Crystals of space group I-4m2: band gaps

For 11 crystals of space group I-4m2, we collect here the band gaps as obtained from mBJ calculations carried out in VASP 6.6.1. Structural relaxation had been carried out beforehand with r2SCAN, and these structures were used without change. The mean atomic mass is not a result of the calculations but follows directly from the chemical formula.

```
crystal	band gap (eV)	mean atomic mass (u)
ScNbO4	2.89	33.6
GeSb2S4	0.00	63.5
Zn2CdSeS2	2.78	64.4
HfSiGeSnO8	2.71	43.8
KScAg4O4	1.85	58.0
Y2H2C	1.12	38.4
Ge4SnC5	2.19	46.9
GeSb2Se4	0.00	90.3
ScGeBiTe4	0.00	119.6
La2H2C	1.00	58.4
Sc2AsPO8	5.32	27.0
```

Crystals with a higher mean atomic mass tend to have a smaller band gap. Among the departures from this tendency is Zn2CdSeS2. Its mean atomic mass of 64.4 u exceeds the 38.4 u of Y2H2C, whereas its band gap (2.78 eV) is larger than the 1.12 eV found for Y2H2C. Consider GeSb2S4 and Zn2CdSeS2: their mean atomic masses nearly coincide (63.5 u and 64.4 u), whereas the band gap is 0.00 eV for the former and 2.78 eV for the latter.